**Results for chlorine-doped crystals: substitution energy and change in volume per atom**

Below are substitution energy and change in volume per atom for 15 chlorine-doped crystals. All numbers come from our own MACE-MPA-0 calculations in MACE.

```
crystal,crystal structure,defect,substitution energy (eV),change in volume (%)
Al2O3,C2/m,"Cl-doped, cell of 30 atoms",5.5,3.848
La3GaO,Pm-3m,"Cl-doped, cell of 40 atoms",4.6,3.083
Si2N2O,Cmc2_1,"Cl-doped, cell of 30 atoms",4.1,2.506
AlN,wurtzite,"Cl-doped, cell of 72 atoms",3.1,2.241
MgZn5O6,P3m1,"Cl-doped, cell of 48 atoms",3.1,2.602
Sr3AlO,Pm-3m,"Cl-doped, cell of 40 atoms",3.0,3.830
Hf2CN,C2/m,"Cl-doped, cell of 32 atoms",2.4,2.277
ThN,rock salt,"Cl-doped, cell of 32 atoms",1.7,1.722
PbO2,rutile,"Cl-doped, cell of 24 atoms",0.6,5.170
Cd4Te3Se,Pmm2,"Cl-doped, cell of 32 atoms",0.0,0.939
ZnTe,zinc blende,"Cl-doped, cell of 32 atoms",-0.3,-0.925
PbSe,rock salt,"Cl-doped, cell of 32 atoms",-0.7,0.497
CuBiSeO,P4/nmm,"Cl-doped, cell of 32 atoms",-0.7,2.518
NaLaSeO,R3m,"Cl-doped, cell of 52 atoms",-0.9,-0.804
ZrSeS,Imma,"Cl-doped, cell of 24 atoms",-1.2,-0.646
```

Among these crystals, Cl-doped PbO2 shows the largest change in volume per atom (5.170 %), while Cl-doped ZnTe shows the smallest (−0.925 %). We see a general tendency for a larger change in volume per atom to go with a higher substitution energy. Compare Cl-doped PbO2 with Cl-doped Si2N2O: the change in volume per atom of Cl-doped PbO2 is larger (5.170 % against 2.506 %), and still its substitution energy is lower, at 0.6 eV against 4.1 eV. For the 5 entries that contain selenium, the mean change in volume per atom comes to 0.501 %. The other entries give 2.635 %. Cl-doped Si2N2O and Cl-doped CuBiSeO have nearly the same change in volume per atom (2.506 % and 2.518 %), but their substitution energy differs clearly: 4.1 eV against −0.7 eV. Defect energies refer to neutral defects, with atoms exchanged with the pure elements.